Below are work function and surface energy for 13 films with (10-10) faces. These are calculated values, obtained with PBE in VASP.

```
crystal,crystal structure,film,work function (eV),surface energy (J/m²)
PdTe2(10-10),CdI2 type,10.6 Å,4.84,0.33
MgIn5(10-10),P-62m,20.2 Å,3.88,0.34
MnTe(10-10),NiAs type,3.7 Å,4.53,0.44
TiWN2(10-10),P-3m1,9.9 Å,3.80,1.13
Sc(10-10),hcp,8.6 Å,3.51,1.21
VMoAs2(10-10),P-3m1,8.6 Å,4.60,1.32
PdPtSi(10-10),P-62m,5.6 Å,4.87,1.56
CuPt(10-10),R-3m,4.7 Å,5.25,1.74
CoPt(10-10),R-3m,5.5 Å,5.02,1.89
Ti(10-10),hcp,7.6 Å,3.82,2.01
VWN2(10-10),P-3m1,9.7 Å,4.38,2.08
HfN(10-10),NiAs type,13.6 Å,3.78,2.10
Ir(10-10),hcp,9.5 Å,5.54,2.21
```

For these crystals, the surface energy and the work function appear unrelated. The largest work function is found for Ir(10-10), with 5.54 eV. The smallest is found for Sc(10-10), with 3.51 eV. The 3 crystals that contain platinum have a mean work function of 5.05 eV. The others have a mean of 4.27 eV.